# Crystals of space group I-4m2: band gaps

Values of band gaps for 8 crystals of space group I-4m2 follow. They were calculated with PBEsol in FLEUR. All calculations used structures relaxed earlier with PBE. Mean atomic masses follow from the formulas, not from the calculations.

| crystal | band gap (eV) | mean atomic mass (u) |
|---|---|---|
| ScTaO4 | 2.7 | 48.3 |
| Zn4CdS5 | 1.6 | 53.4 |
| NbWMo2Si8 | 0.0 | 57.8 |
| Cd5Te2S3 | 0.3 | 91.3 |
| Sc2GeTe4 | 0.2 | 96.1 |
| AlIn2Sb3 | 0.0 | 103.7 |
| SiPb | 0.0 | 117.6 |
| Ge2Pb3C | 0.0 | 129.8 |

A higher mean atomic mass tends to go with a smaller band gap, with some exceptions. Compared with NbWMo2Si8, Sc2GeTe4 has the higher mean atomic mass (96.1 u against 57.8 u), yet its band gap of 0.2 eV is larger than the 0.0 eV of NbWMo2Si8.

As is usual for PBEsol, the calculated band gaps fall short of measured ones.